Here we give the band gaps for 10 crystals that contain gallium. These are calculated values, obtained with PBE in GPAW. Before these calculations, all structures were relaxed with a different method, PBEsol. Mean atomic masses were not computed in this study but derived from the formulas.

| crystal | band gap (eV) | mean atomic mass (u) |
|---|---|---|
| ScNbGa4 (F222) | 0.00 | 69.5 |
| Ga3InSb4 (Amm2) | 0.00 | 101.4 |
| Ga2InSb2P (I-4m2) | 0.00 | 88.1 |
| GaInSbAs (Pmm2) | 0.00 | 95.3 |
| Ga3In3Sb2As4 (P3m1) | 0.00 | 91.4 |
| AlGaSbAs (Pm) | 0.24 | 73.3 |
| Ga2InN3 (R3) | 0.92 | 49.4 |
| AlGaAsP (P-4m2) | 1.20 | 50.7 |
| GaInAu2S6 (P1) | 1.21 | 77.1 |
| ScGa2InO6 (R3) | 2.86 | 39.5 |

For the other crystals the mean band gap is 1.24 eV, whereas the 5 crystals that contain antimony average 0.05 eV. On the whole, the higher the mean atomic mass, the smaller the band gap. Compare GaInAu2S6 and ScNbGa4. The mean atomic mass of GaInAu2S6 (77.1 u) is higher than that of ScNbGa4 (69.5 u), but the band gap of GaInAu2S6 (1.21 eV) is larger than that of ScNbGa4 (0.00 eV).